## Crystals with the wurtzite structure: band gap and refractive index

Using the unnamed code with r2SCAN, we computed the band gap and refractive index of 6 crystals with the wurtzite structure. The results are listed in the table.

```
crystal	band gap (eV)	long-wavelength refractive index
ZnSe	1.92	2.51
AlP	2.30	2.72
ZnTe	1.83	2.77
BP	1.19	2.95
BAs	1.33	3.03
GaP	1.74	3.03
```

Crystals with a larger band gap tended to have a lower refractive index. This did not hold for GaP and BP. The band gap of GaP was larger, 1.74 eV against 1.19 eV, yet its refractive index was higher, 3.03 against 2.95. The series BP 1.19 eV, AlP 2.30 eV, GaP 1.74 eV replaced one element by the member below it in the same group, yet the band gap went up at some steps and down at others. At the top end, the band gap of AlP was 2.30 eV. At the bottom end was BP, with a band gap of 1.19 eV.